**Crystals that contain nitrogen: mean nearest-neighbour distance and density**

The mean nearest-neighbour distance and density shown below were not measured but calculated, with SevenNet-l3i5 in SevenNet 0.13.0, for 18 crystals that contain nitrogen. The values of mean atomic mass are not outcomes of the calculations but follow from the formula of each crystal.

<table>
<tr><th>crystal</th><th>structure</th><th>mean nearest-neighbour distance (Å)</th><th>mean atomic mass (u)</th><th>density (g/cm³)</th></tr>
<tr><td>B6PN5</td><td>Cm</td><td>1.5892</td><td>14</td><td>3.44</td></tr>
<tr><td>Cu2NCl</td><td>P4_2</td><td>1.8964</td><td>44</td><td>4.35</td></tr>
<tr><td>Al2GaN3</td><td>P6_3mc</td><td>1.9156</td><td>28</td><td>4.18</td></tr>
<tr><td>Al3InN4</td><td>Pmn2_1</td><td>1.9259</td><td>31</td><td>4.42</td></tr>
<tr><td>MgGeN2</td><td>Pna2_1</td><td>1.9299</td><td>31</td><td>4.29</td></tr>
<tr><td>Cu3N</td><td>P6_322</td><td>2.0131</td><td>51</td><td>7.60</td></tr>
<tr><td>Ni2Cu2N</td><td>P4/mmm</td><td>2.0230</td><td>52</td><td>7.91</td></tr>
<tr><td>HfTi2CN2</td><td>I4/mmm</td><td>2.1375</td><td>52</td><td>8.15</td></tr>
<tr><td>Sc3InN4</td><td>P-6m2</td><td>2.1602</td><td>38</td><td>4.55</td></tr>
<tr><td>Y2Sc6AlGaN10</td><td>P1</td><td>2.1678</td><td>34</td><td>4.79</td></tr>
<tr><td>InN</td><td>wurtzite</td><td>2.1851</td><td>64</td><td>6.64</td></tr>
<tr><td>HfNb2N3</td><td>P-3m1</td><td>2.1951</td><td>68</td><td>10.03</td></tr>
<tr><td>Ta3WN4</td><td>Imm2</td><td>2.2101</td><td>98</td><td>15.04</td></tr>
<tr><td>ZrMoN2</td><td>Pmma</td><td>2.2226</td><td>54</td><td>7.94</td></tr>
<tr><td>ZrTiN2</td><td>P4/mmm</td><td>2.2271</td><td>42</td><td>6.25</td></tr>
<tr><td>HfNbCN</td><td>P2/m</td><td>2.2593</td><td>74</td><td>10.64</td></tr>
<tr><td>Zr5C2N3</td><td>R-3m</td><td>2.3155</td><td>52</td><td>6.86</td></tr>
<tr><td>YInN2</td><td>I4_1/amd</td><td>2.3169</td><td>58</td><td>6.87</td></tr>
</table>

Reading down the column, we find that the mean nearest-neighbour distance is largest for YInN2, at 2.3169 Å, and smallest for B6PN5, at 1.5892 Å. The mean nearest-neighbour distance and the mean atomic mass generally go up together here: where the mean nearest-neighbour distance is larger, the mean atomic mass is usually higher too. An exception can be found in Zr5C2N3 and HfNb2N3. With 2.3155 Å, Zr5C2N3 has a larger mean nearest-neighbour distance than HfNb2N3 with 2.1951 Å, yet its mean atomic mass (52 u) is lower than the mean atomic mass of HfNb2N3 (68 u). The mean nearest-neighbour distance of Ta3WN4 (2.2101 Å) is almost equal to that of ZrMoN2 (2.2226 Å), and yet their values of mean atomic mass are clearly apart: 98 u for Ta3WN4 and 54 u for ZrMoN2.